**Computed effective hole mass, effective electron mass and formation energy across crystals that contain bismuth**

So far, 12 crystals that contain bismuth have been calculated with PBEsol in GPAW 26.7.0, and their effective hole mass, effective electron mass and formation energy are listed in the table. Only the mean atomic mass does not come from the calculations, since it follows directly from the formula.

| crystal | mean atomic mass (u) | hole mass (mₑ) | electron mass (mₑ) | formation energy (eV/atom) |
|---|---|---|---|---|
| Al2BiSb (Pm) | 96 | 0.078 | 0.03 | -0.0106 |
| Ba2Ca2BiAsS (I4mm) | 96 | 0.192 | 0.16 | -1.3301 |
| CsKAgBiI6 (F-43m) | 125 | 0.297 | 0.20 | -1.0004 |
| Ca4BiSbO (I4mm) | 72 | 0.220 | 0.21 | -1.6196 |
| CsKAgBiI4Br2 (I-4m2) | 116 | 0.297 | 0.22 | -1.0694 |
| Li3Bi (Fm-3m) | 57 | 0.220 | 0.35 | -0.5667 |
| Ca3BiCl3 (Pm-3m) | 62 | 0.320 | 0.43 | -1.8312 |
| Na2NbBiO6 (R3) | 44 | 3.522 | 0.49 | -1.8583 |
| Sr2NbBiO6 (I4/m) | 57 | 0.419 | 0.57 | -2.5184 |
| Sc2BiIO4 (P4/mmm) | 61 | 1.016 | 0.86 | -2.3778 |
| Bi3AsS3 (R3m) | 114 | 0.619 | 1.03 | -0.0869 |
| K4BiPCl12 (R-3m) | 46 | 1.960 | 1.29 | -1.3533 |

As a rule, a larger effective electron mass goes along with a larger effective hole mass in this table. The trend does not hold for Bi3AsS3 and Na2NbBiO6. Although Bi3AsS3 has the larger effective electron mass (1.03 mₑ against 0.49 mₑ), its effective hole mass is smaller: 0.619 mₑ against 3.522 mₑ. In the comparison of Li3Bi with CsKAgBiI6, we found a further exception. Here Li3Bi has the larger effective electron mass (0.35 mₑ versus 0.20 mₑ for CsKAgBiI6), and still its effective hole mass is smaller (0.220 mₑ versus 0.297 mₑ). The largest effective electron mass in the table belongs to K4BiPCl12, at 1.29 mₑ, and the smallest to Al2BiSb, at 0.03 mₑ.